Below are the maximum shift of a host atom and outward shift of the neighbours of 14 point defects in crystals that contain aluminium. All values come from PBEsol calculations run in GPAW.

| crystal | crystal structure | defect | max. shift of a host atom (Å) | mean outward shift of neighbours (Å) |
|---|---|---|---|---|
| AlIr | CsCl type | Al-on-Ir antisite, cell of 32 atoms | 0.0 | 0.043 |
| Al3Sn | I4/mmm | Sn vacancy, cell of 31 atoms | 0.9 | -0.193 |
| Al2In2As3P | R3m | As vacancy (next to 4 In), cell of 31 atoms | 0.6 | -0.269 |
| AlGa5As6 | P3m1 | As-on-Ga antisite (site 3 of 5), cell of 36 atoms | 0.2 | 0.125 |
| Al2CdSe4 | spinel | Cd-on-Se antisite, cell of 28 atoms | 0.2 | 0.155 |
| AlCu2Sn | P-6m2 | Cu-on-Sn antisite, cell of 32 atoms | 0.1 | -0.091 |
| Al2AsP | P-4m2 | As vacancy, cell of 63 atoms | 0.4 | -0.299 |
| Al2Pt | antifluorite | Al vacancy, cell of 23 atoms | 0.1 | 0.058 |
| AlIn5As6 | P3m1 | In vacancy (site 4 of 5), cell of 35 atoms | 0.5 | -0.417 |
| AlAs | wurtzite | Al vacancy, cell of 35 atoms | 0.3 | -0.178 |
| Al3Ag | Cmmm | Al-on-Ag antisite, cell of 32 atoms | 0.1 | -0.003 |
| AlPbS2F | P4/mmm | Pb vacancy, cell of 29 atoms | 0.3 | -0.005 |
| AlIn2Sb2As | P3m1 | Sb vacancy (next to 4 In), cell of 23 atoms | 0.5 | -0.238 |
| Al2InSbAs2 | Imm2 | As vacancy (next to 2 Al and 2 In), cell of 29 atoms | 0.9 | -0.399 |

The Cd-on-Se antisite in Al2CdSe4 has the largest outward shift of the neighbours, 0.155 Å, while the In vacancy in AlIn5As6 has the smallest, -0.417 Å. Across the table, the maximum shift of a host atom tends to be smaller in crystals whose outward shift of the neighbours is larger.

Compare the Sn vacancy in Al3Sn and the As vacancy in Al2AsP: the outward shift of the neighbours is -0.193 Å for the Sn vacancy in Al3Sn and -0.299 Å for the As vacancy in Al2AsP, while the maximum shift of a host atom is 0.9 Å and 0.4 Å. So the crystal with the larger outward shift of the neighbours here has the larger maximum shift of a host atom. Splitting the table gives a mean outward shift of the neighbours of -0.331 Å for the 4 crystals that contain indium and -0.039 Å for all others.